**Crystals that contain magnesium: formation energy and mean nearest-neighbour distance**

Calculations with r2SCAN in GPAW 26.7.0 gave the formation energy and mean nearest-neighbour distance of the 19 crystals that contain magnesium listed here.

```
crystal	structure	formation energy (eV/atom)	mean nearest-neighbour distance (Å)
MgTe	rock salt	-0.988	2.9743
CsNaMgSe2	P-4m2	-0.969	2.9483
MgZn3O4	Pm	-1.927	1.9669
BaMg2Pb	P4/mmm	-0.108	3.3428
MgPbTeSe	P3m1	-0.765	2.7247
Mg2ZnCdTe2O2	Pm	-1.307	2.2022
MgZnTe2	R-3m	-0.570	2.9027
MgCrN2	P6_3/mmc	-0.789	2.0261
Mg3P2	Pn-3m	-0.633	2.5952
MgAg2Pb	P6_3/mmc	0.106	2.8327
Sr4MgCdSi4O14	P-4	-3.036	1.8091
SrMgO2	P4/mmm	-2.567	2.4035
Mg3ZnO4	P-6m2	-2.568	2.0093
MgSc2S4	spinel	-2.104	2.4898
MgGaAu2	P6_3/mmc	-0.450	2.7139
Mg2Hg2SeS3	P3m1	-0.907	2.5193
Mg7CdSi4	P-43m	-0.163	2.7370
MgZn2O3	I-4m2	-2.027	1.9685
Mg2Cu2SnSb	Pmn2_1	-0.272	2.6614
```

The table showed a tendency for crystals of larger mean nearest-neighbour distance to have a higher formation energy. Compared with Mg2Cu2SnSb, MgTe had a larger mean nearest-neighbour distance, 2.9743 Å against 2.6614 Å, but a lower formation energy, -0.988 eV/atom against -0.272 eV/atom, contrary to the tendency. For MgCrN2 the mean nearest-neighbour distance came to 2.0261 Å and for Mg3ZnO4 to 2.0093 Å, almost the same, yet the formation energy was -0.789 eV/atom for MgCrN2 and -2.568 eV/atom for Mg3ZnO4.